### Films with (0001) faces: calculated minimum direct gap and mean nearest-neighbour distance

The table lists the minimum direct gap and mean nearest-neighbour distance of 8 films with (0001) faces, calculated with PBEsol in VASP 6.6.1.

| crystal | crystal structure | film | minimum direct gap (eV) | mean nearest-neighbour distance (Å) |
|---|---|---|---|---|
| Sc2O3(0001) | P-3m1 | 16.7 Å | 4.0 | 2.10 |
| K3Sb(0001) | P6_3/mmc | 21.4 Å | 0.5 | 3.52 |
| Sr3GaN3(0001) | P6_3/m | 8.1 Å | 0.8 | 2.19 |
| LiNbO3(0001) | R-3 | 9.4 Å | 4.0 | 1.92 |
| Al2O3(0001) | R-3c | 8.7 Å | 4.9 | 1.80 |
| LuOF(0001) | R-3m | 6.2 Å | 4.8 | 2.24 |
| CaZn2Sb2(0001) | – | 8 Å, Zn at the surface | 0.3 | 2.81 |
| ScIn3O6(0001) | – | 10 Å, Sc at the surface | 2.0 | 2.08 |

K3Sb(0001) has the largest mean nearest-neighbour distance in the table (3.52 Å), and Al2O3(0001) the smallest mean nearest-neighbour distance (1.80 Å). Crystals with a larger minimum direct gap tend to have a smaller mean nearest-neighbour distance. Comparing LuOF(0001) with ScIn3O6(0001) gives a counterexample. The minimum direct gap of LuOF(0001) (4.8 eV) exceeds that of ScIn3O6(0001) (2.0 eV), while the mean nearest-neighbour distance of LuOF(0001) (2.24 Å) is larger than that of ScIn3O6(0001) (2.08 Å).